## Calculated volume per atom and density for crystals of space group R3m

The following 10 crystals of space group R3m were calculated with PBE+D3(BJ) in GPAW, and the table reports their volume per atom and density. The mean atomic mass given in the table is derived from the composition alone.

```
crystal      volume per atom (Å³)  density (g/cm³)  mean atomic mass (u)
ReTeSe                     21.253             10.2                 130.9
Bi2TeSeS                   28.913              7.5                 131.3
ScAuTeS                    25.952              6.4                 100.4
Bi2Sb2Se3S3                25.838              6.4                  99.5
NbTeS                      21.909              6.4                  84.2
ZnGeN2                     11.710              5.9                  41.5
BiSbS3                     24.480              5.8                  85.4
In2PI                      33.484              4.8                  96.9
AlBPN                      11.407              3.0                  20.7
CuHClF                     17.337              2.8                  29.8
```

The volumes per atom range from 11.407 Å³ for AlBPN to 33.484 Å³ for In2PI. A larger volume per atom usually goes with a higher mean atomic mass in this table. The trend does not hold for In2PI and ReTeSe. Although the volume per atom of In2PI is larger (33.484 Å³ compared with 21.253 Å³), its mean atomic mass of 96.9 u is lower than the 130.9 u of ReTeSe. A mean volume per atom of 25.418 Å³ is found for the 5 crystals that contain sulfur, against 19.038 Å³ for all other entries.